The table below lists the mean nearest-neighbour distance, Fermi velocity, density of states near the Fermi level and density of 7 crystals of two elements. All values were calculated with RPBE+SOC in VASP.

| crystal | mean nearest-neighbour distance (Å) | mean Fermi velocity (×10⁵ m/s) | DOS within 0.2 eV of the Fermi level (states/eV per atom) | density (g/cm³) |
|---|---|---|---|---|
| Al3Ag (P4/mmm) | 2.8876 | 10.789 | 0.327 | 4.6 |
| TiAl3 (P4/mmm) | 2.8152 | 4.016 | 0.781 | 3.2 |
| Al3Cu (P4/mmm) | 2.6938 | 10.990 | 0.301 | 3.9 |
| Al3Rh (P4/mmm) | 2.6771 | 7.123 | 0.418 | 4.9 |
| ZrC (rock salt) | 2.3668 | 5.374 | 0.151 | 6.5 |
| NbC (rock salt) | 2.2508 | 7.886 | 0.374 | 7.6 |
| WN (WC type) | 2.2167 | 6.238 | 0.566 | 15.6 |

Of all crystals in the table, WN has the highest density, 15.6 g/cm³, while TiAl3 has the lowest density, 3.2 g/cm³. When the crystals are compared in pairs, the one with the higher density usually has the smaller mean nearest-neighbour distance. Not all crystals follow the trend, as Al3Ag and TiAl3 show. The density is higher for Al3Ag (4.6 g/cm³ versus 3.2 g/cm³), but the mean nearest-neighbour distance of Al3Ag, 2.8876 Å, is larger than that of TiAl3, 2.8152 Å. The 4 crystals that contain aluminium have a mean density of 4.2 g/cm³. For the others, a mean of 9.9 g/cm³ is found.